Calculated effective hole mass and effective electron mass for a set of crystals of space group Pc

For 10 crystals of space group Pc, the effective hole mass and effective electron mass given here were obtained from calculations with PBEsol, performed in GPAW. The column for mean atomic mass is derived from the composition of each crystal rather than from the calculations.

| crystal | mean atomic mass (u) | hole mass (mₑ) | electron mass (mₑ) |
|---|---|---|---|
| Li2MgSnS4 | 36 | 0.700 | 0.410 |
| Ga4As3P | 67 | 0.112 | 0.050 |
| ScNbO4 | 34 | 3.483 | 1.622 |
| Zn2GeSnN4 | 47 | 0.305 | 0.107 |
| SiGeO4 | 27 | 2.630 | 0.606 |
| Mg2GeSnN4 | 37 | 0.502 | 0.201 |
| HfSnS4 | 71 | 0.520 | 0.552 |
| Na2AlGaTe4 | 82 | 0.407 | 0.222 |
| Li2MnSnS4 | 39 | 0.845 | 0.950 |
| Li2AlGaSe4 | 53 | 0.480 | 0.268 |

The values of the effective hole mass span the interval between 0.112 mₑ, found for Ga4As3P, and 3.483 mₑ, found for ScNbO4. The effective hole mass and the effective electron mass vary largely in the same direction: a larger effective hole mass usually coincides with a larger effective electron mass. One deviation concerns Li2MgSnS4 and HfSnS4. The effective hole mass is larger for Li2MgSnS4, at 0.700 mₑ against 0.520 mₑ, but the effective electron mass of Li2MgSnS4, 0.410 mₑ, is smaller than that of HfSnS4, 0.552 mₑ.